Calculations with PET-OMAD-S, carried out in UPET, provided the Grüneisen parameter, maximum zone-centre phonon frequency without LO shift and mean nearest-neighbour distance of the 17 crystals of two elements given in the table.

| crystal | Grüneisen parameter at 300 K | max. phonon at Γ, no LO shift (cm⁻¹) | mean nearest-neighbour distance (Å) |
|---|---|---|---|
| SiC (wurtzite) | 0.73 | 839 | 1.88 |
| CuI (wurtzite) | 1.26 | 156 | 2.57 |
| WP (WC type) | 1.37 | 405 | 2.45 |
| Ga2S3 (R-3c) | 1.45 | 360 | 2.39 |
| MoP (WC type) | 1.62 | 401 | 2.44 |
| BaGe2 (CdI2 type) | 1.67 | 214 | 2.82 |
| ScBi (rock salt) | 1.67 | 194 | 2.97 |
| Mo3Ge (Pm-3n) | 1.72 | 271 | 2.53 |
| CaSi2 (I4_1/amd) | 1.75 | 478 | 2.55 |
| InCl (Cmcm) | 1.87 | 131 | 2.83 |
| PdSi (Pnma) | 1.95 | 382 | 2.44 |
| Ga3Pt2 (P-3m1) | 2.08 | 215 | 2.53 |
| BaPt2 (cubic Laves) | 2.09 | 169 | 2.96 |
| PtMo (Pmma) | 2.15 | 221 | 2.72 |
| YIn3 (Cu3Au type) | 2.19 | 163 | 3.23 |
| SnAs (rock salt) | 2.19 | 95 | 2.86 |
| YAu2 (I4/mmm) | 2.26 | 174 | 2.98 |

With 2.26, YAu2 has the largest Grüneisen parameter of all crystals in the table, whereas the Grüneisen parameter of SiC is smallest, at 0.73. Where the mean nearest-neighbour distance is larger, the Grüneisen parameter is mostly larger too. One deviation from the trend is found when CuI is compared with PdSi: with a larger mean nearest-neighbour distance (2.57 Å against 2.44 Å), CuI nevertheless has a Grüneisen parameter that is smaller (1.26 against 1.95). Another deviation is observed for ScBi and Ga3Pt2. The larger mean nearest-neighbour distance is obtained for ScBi (2.97 Å, against 2.53 Å for Ga3Pt2), but the Grüneisen parameter of ScBi, 1.67, is smaller than the value of 2.08 obtained for Ga3Pt2. CuI and Ga3Pt2 have nearly the same mean nearest-neighbour distance (2.57 Å and 2.53 Å), but their Grüneisen parameters differ clearly (1.26 and 2.08). When the crystals are divided according to whether they contain platinum, the mean Grüneisen parameter is 2.11 for the 3 that do and 1.69 for those that do not.